Below are the minimum optical phonon frequency, shear modulus, maximum zone-centre phonon frequency without LO shift and lattice parameter b of 17 crystals of space group C2/m that contain boron. All values come from calculations with PET-OMat-S in UPET 0.3.1.

| crystal | min. optical phonon at Γ (cm⁻¹) | shear modulus (GPa) | max. phonon at Γ, no LO shift (cm⁻¹) | b (Å) |
|---|---|---|---|---|
| CrWB8 | 202.1 | 219.0 | 856 | 2.923 |
| FeWB8 | 181.7 | 189.5 | 887 | 2.979 |
| FeNiB8 | 132.9 | 123.6 | 898 | 3.035 |
| CrFeB8 | 233.5 | 214.1 | 935 | 2.917 |
| MnFeB8 | 224.0 | 217.1 | 952 | 2.963 |
| MnCrB8 | 243.8 | 224.8 | 925 | 2.849 |
| CoNi2B3 | 135.9 | 116.0 | 754 | 2.908 |
| ZnFeB8 | 65.8 | 105.7 | 871 | 3.045 |
| Hf6TaB7 | 84.9 | 79.3 | 570 | 3.383 |
| FeMoB8 | 204.1 | 199.5 | 896 | 2.970 |
| MnCuB8 | 122.5 | 125.4 | 890 | 2.993 |
| FeReB8 | 174.2 | 187.7 | 909 | 2.993 |
| CrCoB8 | 206.3 | 201.8 | 922 | 2.944 |
| CrMoB8 | 227.5 | 229.2 | 865 | 2.918 |
| FeAuB8 | 51.1 | 104.1 | 1077 | 2.886 |
| CrNiB8 | 165.7 | 154.8 | 895 | 2.940 |
| Mg2MnB6 | 213.5 | 154.8 | 884 | 3.023 |

Of all entries, MnCrB8 shows the highest minimum optical phonon frequency and FeAuB8 the lowest, with 243.8 cm⁻¹ and 51.1 cm⁻¹ respectively. Taken over the whole table, a higher minimum optical phonon frequency is mostly found together with a higher shear modulus. Compare CrWB8 and Mg2MnB6. Although the shear modulus of CrWB8 is higher (219.0 GPa against 154.8 GPa), its minimum optical phonon frequency (202.1 cm⁻¹) is lower than the 213.5 cm⁻¹ of Mg2MnB6. The 6 crystals that contain chromium have a mean minimum optical phonon frequency of 213.2 cm⁻¹, the others one of 144.6 cm⁻¹.